Calculated band gaps of crystals with the rock-salt structure

For 7 crystals with the rock-salt structure we calculated the band gaps with RPBE, using Elk 10.4.9. The results are collected in the table below. The crystal structures used in these calculations had previously been relaxed with r2SCAN. Unlike the other columns, the mean atomic mass is obtained from the formula rather than from the calculations.

```
crystal  band gap (eV)  mean atomic mass (u)
NaI               3.92                 74.95
LiCl              6.71                 21.20
LiI               4.46                 66.92
AlN               4.74                 20.49
BaS               2.38                 84.70
RbI               4.16                106.18
KI                4.25                 83.00
```

Of the crystals considered, LiCl has the largest band gap, at 6.71 eV, whereas BaS, at 2.38 eV, has the smallest. A higher mean atomic mass is, on the whole, accompanied by a smaller band gap. The comparison of LiCl with AlN runs counter to this trend. Although LiCl has the higher mean atomic mass of the two (21.20 u against 20.49 u), its band gap is larger (6.71 eV against 4.74 eV). In the series LiI 4.46 eV, NaI 3.92 eV, KI 4.25 eV, RbI 4.16 eV, in which a single element is replaced by the next one down its group, the band gap does not change monotonically.